# A comparison of net spin moment per atom and band gap across crystals of space group R3

For 8 crystals of space group R3, we collect here the net spin moment per atom and band gap as obtained from PBE calculations carried out in GPAW 26.7.0. The mean atomic mass listed in the table follows from the formula alone and was not computed.

```
crystal     net moment per atom (μB)  mean atomic mass (u)  band gap (eV)
Ti2CoNiO6                       0.50                 30.94           0.45
Mn3CrGe4                        0.84                 63.42           0.00
Mn3FeGe4                        0.90                 63.90           0.00
MnSnTe3                         0.63                111.29           0.00
BaSrLaRuO6                      0.30                 56.09           0.40
Fe2SnPbO6                       0.00                 53.36           0.49
Ti3FeSi4                        0.09                 38.97           0.00
BaZrFe2O6                       0.00                 43.62           0.93
```

On the whole, the net spin moment per atom is smaller where the band gap is larger, although the trend is not strict. Among the departures from this tendency is Ti2CoNiO6. Its band gap of 0.45 eV exceeds the 0.00 eV of Ti3FeSi4, whereas its net spin moment per atom (0.50 μB) is larger than the 0.09 μB found for Ti3FeSi4. Averaged over the 4 crystals that contain oxygen, the band gap is 0.57 eV, while the remaining crystals average 0.00 eV.

One should expect band gaps obtained with PBE to be smaller, in most cases, than measured band gaps.